Crystals that contain nitrogen compared by elastic constant C33 and Young's modulus

Calculations with PET-OMat-S in UPET give the elastic constant C33 and Young's modulus shown here. The set holds 8 crystals that contain nitrogen.

```
crystal,structure,C33 (GPa),Young's modulus (GPa)
VInAsN,R3m,82.6,24.3
HfCuN2,I4_1/amd,156.1,201.4
ZnGeN2,I-42d,229.3,237.2
HfTa2N3,P-3m1,333.6,218.7
Sc7AlN8,R-3m,426.6,346.8
TiCrN2,P4/mmm,480.1,329.8
VCr2WN2,P4mm,528.6,396.5
Hf2W3N5,P-6m2,586.6,374.8
```

The highest Young's modulus belongs to VCr2WN2 (396.5 GPa). The lowest Young's modulus belongs to VInAsN (24.3 GPa). Crystals with a higher elastic constant C33 mostly have a higher Young's modulus as well. The trend is not strict. One exception is HfTa2N3 compared with ZnGeN2. The elastic constant C33 of HfTa2N3 is higher (333.6 GPa against 229.3 GPa). Its Young's modulus, 218.7 GPa, is still lower than the 237.2 GPa of ZnGeN2.